## Crystals that contain aluminium: computed Young's modulus and density

Listed are 7 crystals that contain aluminium with their Young's modulus and density, all calculated with PET-OMat-S as implemented in UPET.

| crystal | Young's modulus (GPa) | density (g/cm³) |
|---|---|---|
| Sc4AlN5 (C2/m) | 348 | 4.190 |
| Al2Ru3W3Si (P-6) | 147 | 11.753 |
| La4Al3FeO12 (Im-3m) | 288 | 6.584 |
| Al3CoAu (P3m1) | 171 | 7.218 |
| Al3Co2Cu (C2/m) | 160 | 5.703 |
| LaAlFe2O6 (R3) | 174 | 5.415 |
| TaMnAl10 (P312) | 175 | 4.551 |

Crystals with a higher Young's modulus mostly have a lower density, though not without exception. La4Al3FeO12 and LaAlFe2O6 go against this tendency: La4Al3FeO12 has the higher Young's modulus (288 GPa against 174 GPa), yet its density is higher (6.584 g/cm³ against 5.415 g/cm³). The Young's modulus of Sc4AlN5, 348 GPa, is the highest Young's modulus listed, while that of Al2Ru3W3Si, 147 GPa, is the lowest Young's modulus.